### Calculated values: density of states near the Fermi level, distance to the site's neighbours and change in volume per atom of point defects in crystals that contain indium

Listed below are the density of states near the Fermi level, distance to the site's neighbours and change in volume per atom of 12 point defects in crystals that contain indium. All values were calculated with PBEsol in VASP 6.6.1.

```
crystal	crystal structure	defect	DOS within 0.4 eV of the Fermi level (states/eV per atom)	mean distance to neighbours (Å)	change in volume (%)
Al3InC3	P-6m2	16.7% Sn	0.21	2.16	4.0
LiInO	P4/mmm	Cd-doped, −1.5% biaxial strain in the (001) plane, cell of 24 atoms	0.20	2.36	0.2
AlInSbAs	R3m	P-doped, cell of 28 atoms	0.07	2.51	-0.7
In2SbP	R3m	14.3% Si	0.14	2.59	0.1
In3As2N	P3m1	12.5% S	0.12	2.60	-0.5
InPd2Sb	P4/mmm	25% Al	0.35	2.62	-3.0
In3Bi3S8	R-3m	Cd-doped, cell of 28 atoms	0.21	2.73	-0.9
In3Ni2	P-3m1	Au-doped, cell of 30 atoms	0.33	2.84	1.9
InAu3	Pmmn	12.5% Ga	0.30	2.89	-0.8
GaInSe2	P4/mmm	I-doped, cell of 32 atoms	0.41	3.00	2.8
Hf2InC	P6_3/mmc	Zn-doped, cell of 32 atoms	0.32	3.17	-0.7
Na3In2Ag	Fd-3m	Pb-doped, cell of 24 atoms	0.34	3.20	1.3
```

Among these crystals, Pb-doped Na3In2Ag has the largest distance to the site's neighbours, at 3.20 Å, and Al3InC3 with 16.7% Sn the smallest distance to the site's neighbours, at 2.16 Å. Where the distance to the site's neighbours is larger, the density of states near the Fermi level is mostly higher as well. Compared with Al3InC3 with 16.7% Sn, In3As2N with 12.5% S has the larger distance to the site's neighbours (2.60 Å against 2.16 Å), yet its density of states near the Fermi level is lower, at 0.12 states/eV per atom against 0.21 states/eV per atom. The same holds for InAu3 with 12.5% Ga and InPd2Sb with 25% Al: although the distance to the site's neighbours of InAu3 with 12.5% Ga (2.89 Å) is larger than that of InPd2Sb with 25% Al (2.62 Å), the density of states near the Fermi level of InAu3 with 12.5% Ga (0.30 states/eV per atom) is lower than that of InPd2Sb with 25% Al (0.35 states/eV per atom). For In2SbP with 14.3% Si and InPd2Sb with 25% Al, the distance to the site's neighbours is almost the same (2.59 Å, 2.62 Å), while the density of states near the Fermi level differs clearly (0.14 states/eV per atom, 0.35 states/eV per atom).